Below: net spin moments per atom for 17 crystals that contain iron, as calculated with r2SCAN+rVV10 in the unnamed plane-wave code. The crystal structures had been relaxed with PBEsol before these calculations. Mean atomic masses were taken from the formulas, not from the calculations.

| crystal | structure | net moment per atom (μB) | mean atomic mass (u) |
|---|---|---|---|
| MnFe6Co | Amm2 | 2.3 | 56.12 |
| Fe7Co4Ni3 | P4/mmm | 2.2 | 57.34 |
| MnFe3CoNi3 | Amm2 | 2.1 | 57.19 |
| MnFe3CoNi3 | Pmm2 | 2.0 | 57.19 |
| MnFe4Pd5 | P2/m | 1.8 | 81.04 |
| GaFe3 | Cu3Au type | 1.8 | 59.31 |
| FeNi | P4/mmm | 1.7 | 57.27 |
| FeCo4Pt3 | I4/mmm | 1.5 | 109.60 |
| FeNi2 | I4/mmm | 1.4 | 57.74 |
| AlInFe2Co4 | R-3m | 1.3 | 61.15 |
| BiFeO3 | C2/m | 0.9 | 62.56 |
| BiFeO3 | R3m | 0.9 | 62.56 |
| BaHfFe2O6 | P4/mmm | 0.7 | 52.35 |
| ScFeBi2O6 | R3 | 0.5 | 61.48 |
| Lu2Fe3Ru3Si4 | P2/m | 0.5 | 77.75 |
| FeMoSi2 | P2_1 | 0.4 | 51.99 |
| FeCu3 | P4/mmm | 0.0 | 61.62 |

In this table, knowing the mean atomic mass of a crystal said little about its net spin moment per atom. The mean net spin moment per atom was 2.0 μB among the 4 crystals that contain manganese and 1.1 μB among the rest. The net spin moment per atom of AlInFe2Co4 (1.3 μB) differed clearly from that of FeCu3 (0.0 μB), even though their mean atomic mass was nearly equal (61.15 u and 61.62 u).